Band gaps for crystals of space group P2/m

For 14 crystals of space group P2/m, the table gives the band gaps, as calculated with HSE06 in the unnamed plane-wave code. Structural relaxation was done separately, with PBE. Unlike the other columns, the mean atomic mass is not a result of the calculations but of the formula.

| crystal | band gap (eV) | mean atomic mass (u) |
|---|---|---|
| AlCuSb4O12 | 0.000 | 42.75 |
| Nb2S5 | 0.000 | 49.44 |
| Ti3TaO8 | 0.000 | 37.71 |
| AlAuSb4O12 | 0.000 | 50.17 |
| Ca3Mg3N4 | 1.191 | 24.92 |
| Mg3HgO4 | 1.380 | 42.19 |
| GeSn3O8 | 2.365 | 46.40 |
| ZrSiGe2O8 | 2.932 | 32.71 |
| Mg3CdO4 | 3.332 | 31.17 |
| NaLaZrTiO6 | 3.429 | 39.70 |
| KLaZrTiO6 | 3.572 | 41.31 |
| Zr3GeO8 | 3.882 | 39.52 |
| Hf3GeO8 | 4.090 | 61.34 |
| Mg3ZnO4 | 4.505 | 25.29 |

There is no clear relation between the mean atomic mass and the band gap of these crystals. Down the group, the band gap falls throughout: Mg3ZnO4 4.505 eV, Mg3CdO4 3.332 eV, Mg3HgO4 1.380 eV. The mean atomic mass of Ca3Mg3N4, 24.92 u, is close to that of Mg3ZnO4, 25.29 u. Their band gaps, 1.191 eV and 4.505 eV, are not.